The following table summarizes calculated electron affinity, band gap and mean nearest-neighbour distance for 11 films with (001) faces. The calculations employed PBEsol as implemented in VASP 6.6.1.

| crystal | crystal structure | film | electron affinity (eV) | band gap (eV) | mean nearest-neighbour distance (Å) |
|---|---|---|---|---|---|
| ZrO2(001) | P4_2/mnm | 8.1 Å | 2.17 | 3.014 | 2.0064 |
| Ba2SnO4(001) | I4/mmm | 19.9 Å | 1.29 | 2.507 | 2.2497 |
| LaScO3(001) | Pnma | 11.3 Å | 1.94 | 3.632 | 2.1166 |
| ZrTiO4(001) | C2/m | 21.7 Å | 3.67 | 2.614 | 1.9306 |
| TaNO(001) | C2/m | 12.8 Å | 4.47 | 1.628 | 1.9366 |
| PtI2(001) | P2_1/c | 13.4 Å | 5.18 | 0.602 | 2.5973 |
| TiO2(001) | I4_1/amd | 14.3 Å | 4.84 | 1.390 | 1.9295 |
| KI(001) | rock salt | 7.0 Å | 1.74 | 4.059 | 3.4677 |
| LiScO2(001) | P4_12_12 | 8.2 Å | 1.62 | 3.455 | 1.9182 |
| Sc2AlN3(001) | Immm | 13.7 Å | 2.82 | 0.566 | 2.0932 |
| AlGaCu2O4(001) | Pnnm | 5.8 Å | 3.75 | 1.151 | 1.8287 |

Of all entries, PtI2(001) shows the largest electron affinity, 5.18 eV, whereas the electron affinity of Ba2SnO4(001), 1.29 eV, is the smallest. A larger electron affinity is, for the most part, accompanied by a smaller band gap. One departure from the trend concerns LaScO3(001) and Ba2SnO4(001): the electron affinity of LaScO3(001) is larger (1.94 eV versus 1.29 eV), yet its band gap (3.632 eV) is larger than that of Ba2SnO4(001) (2.507 eV).